Fermi velocities of crystals that contain germanium

Below are the Fermi velocities of 9 crystals that contain germanium. The values are results of WC calculations carried out with FLEUR. Structural relaxation had been carried out beforehand with PBE. Values of the mean atomic mass follow from the composition and were not obtained from the calculations.

| crystal | structure | mean Fermi velocity (×10⁵ m/s) | mean atomic mass (u) |
|---|---|---|---|
| PtWGe | I4mm | 4.1 | 151 |
| HfGe2Sn | R3m | 2.7 | 111 |
| GeSn2C | P3m1 | 4.2 | 81 |
| Ge3C | R3m | 4.3 | 57 |
| Pd3Ge | Cu3Au type | 2.5 | 98 |
| GePb | P-3m1 | 7.3 | 140 |
| CoNiSiGe | Pmm2 | 3.3 | 55 |
| CoPdSiGe | Pmm2 | 3.5 | 67 |
| Ge3C | P3m1 | 4.5 | 57 |

No clear relation between the Fermi velocity and the mean atomic mass can be seen in this table. With 7.3 ×10⁵ m/s, GePb has the highest Fermi velocity in the table, while Pd3Ge has the lowest, 2.5 ×10⁵ m/s.